Status of the substitution energy, change in volume per atom and distance to the site's neighbours calculations for cadmium-doped crystals

In this round I calculated substitution energy, change in volume per atom and distance to the site's neighbours for 15 cadmium-doped crystals using the unnamed plane-wave code with PBEsol, and I list the values here.

| crystal | crystal structure | defect | substitution energy (eV) | change in volume (%) | mean distance to neighbours (Å) |
|---|---|---|---|---|---|
| CaYMg4 | F-43m | Cd-doped, cell of 24 atoms | -0.5 | -1.13 | 2.9848 |
| Mg3Sc2Ru | P4/mmm | Cd-doped, cell of 54 atoms | -0.3 | -0.47 | 3.1235 |
| In2SnBi2 | C2/m | Cd-doped, cell of 30 atoms | 0.1 | -0.46 | 3.0066 |
| Al7Si | P4/mmm | Cd-doped, cell of 64 atoms | 0.2 | 0.84 | 2.8797 |
| In2SnTe | I-42d | Cd-doped, cell of 32 atoms | 0.4 | -0.43 | 2.8204 |
| NaIn2TlC2 | P-6m2 | Cd-doped, cell of 24 atoms | 0.6 | -0.24 | 3.5685 |
| Ti3In | P6_3/mmc | Cd-doped, cell of 24 atoms | 0.8 | -0.18 | 2.9165 |
| Cu2AgPS4 | I-42m | Cd-doped, cell of 32 atoms | 1.0 | 3.37 | 2.5028 |
| Zn3N2 | Ia-3 | Cd-doped, cell of 40 atoms | 1.1 | 1.58 | 2.2722 |
| ScInCu2O4 | P-3m1 | Cd-doped, −1% biaxial strain in the (0001) plane, cell of 32 atoms | 1.9 | 0.25 | 2.2504 |
| AlPt2 | Pnma | Cd-doped, cell of 24 atoms | 2.2 | 1.67 | 2.7606 |
| MgGaInO4 | R3m | Cd-doped, cell of 28 atoms | 3.0 | 0.61 | 2.2599 |
| Mg2GeO4 | spinel | Cd-doped, cell of 56 atoms | 4.1 | 1.54 | 2.2256 |
| Li2O | Pnma | Cd-doped, cell of 48 atoms | 4.6 | 5.98 | 2.3455 |
| AlAsN2O | Cc | Cd-doped, cell of 30 atoms | 6.1 | 3.02 | 2.1395 |

Broadly, a crystal with a larger distance to the site's neighbours has a lower substitution energy in these results. I note an exception in Cd-doped NaIn2TlC2 compared with Cd-doped CaYMg4: its distance to the site's neighbours is larger (3.5685 Å versus 2.9848 Å), while its substitution energy is higher (0.6 eV versus -0.5 eV).